For 19 films with (001) faces, the work function and mean nearest-neighbour distance were calculated with PBE in Quantum ESPRESSO. The values are given below.

| crystal | crystal structure | film | work function (eV) | mean nearest-neighbour distance (Å) |
|---|---|---|---|---|
| In(001) | bcc | 9.5 Å | 3.822 | 3.24 |
| Cd(001) | fcc | 11.3 Å | 4.146 | 3.19 |
| InTe(001) | rock salt | 6.3 Å | 4.345 | 3.05 |
| LaLu2Se3(001) | – | 9 Å, Lu at the surface | 3.111 | 2.87 |
| TiTa2(001) | – | 10 Å, Ti at the surface | 3.267 | 2.81 |
| Sc3Cu2Au4(001) | – | 13 Å, Cu at the surface | 4.501 | 2.79 |
| Pd2Pt(001) | I4/mmm | 5.9 Å | 5.078 | 2.77 |
| TiAl4(001) | C2/m | 10.2 Å | 3.788 | 2.72 |
| ScIn2S3(001) | – | 8 Å, In at the surface | 4.533 | 2.65 |
| HfPdSi(001) | Pnma | 11.4 Å | 3.869 | 2.58 |
| Al3Ni2Cu2(001) | C2/m | 11.7 Å | 4.367 | 2.44 |
| Fe3Ni2(001) | Immm | 6.7 Å | 4.449 | 2.44 |
| FeCo(001) | Imma | 16.1 Å | 4.872 | 2.43 |
| PtIrSi2(001) | P2_1/m | 12.2 Å | 4.631 | 2.41 |
| Al4Ni3(001) | C2/m | 9.1 Å | 4.441 | 2.40 |
| NiSi(001) | P2_13 | 4.5 Å | 4.730 | 2.30 |
| TaC(001) | – | 11 Å, Ta at the surface | 3.605 | 2.19 |
| TiN(001) | rock salt | 10.6 Å | 2.881 | 2.08 |
| TiWO4(001) | P2_1/c | 7.5 Å | 4.236 | 1.90 |

The largest work function in the table is found for Pd2Pt(001) (5.078 eV), the smallest for TiN(001) (2.881 eV). No clear relation between the mean nearest-neighbour distance and the work function is seen in this table. TiTa2(001) and Pd2Pt(001) have nearly the same mean nearest-neighbour distance (2.81 Å and 2.77 Å) but clearly different work functions (3.267 eV and 5.078 eV).